Listed below are the mean nearest-neighbour distance and surface energy of 9 films that contain oxygen, as obtained from calculations at the rigid-ion Morse level with LAMMPS.

| crystal | crystal structure | film | mean nearest-neighbour distance (Å) | surface energy (J/m²) |
|---|---|---|---|---|
| ZrGeO4(100) | I-4m2 | 7.7 Å | 1.872 | 1.779 |
| CaSnO3(10-11) | R-3 | 9.1 Å | 2.044 | 1.645 |
| GeO2(001) | I4_1/amd | 4.6 Å | 1.856 | 1.623 |
| Li2O(311) | antifluorite | 18.0 Å | 1.968 | 1.446 |
| MgZnO2(100) | Pmn2_1 | 9.9 Å | 1.944 | 1.272 |
| SiGeO4(100) | P-42_1m | 4.4 Å | 1.608 | 1.190 |
| BaSrO2(11-20) | R-3m | 5.7 Å | 2.577 | 1.019 |
| TiZnO3(0001) | R-3 | 14.1 Å | 1.924 | 0.976 |
| ZnSnO3(0001) | R-3 | 14.3 Å | 1.997 | 0.868 |

Taken across the table, mean nearest-neighbour distance and surface energy vary without any evident pattern between them.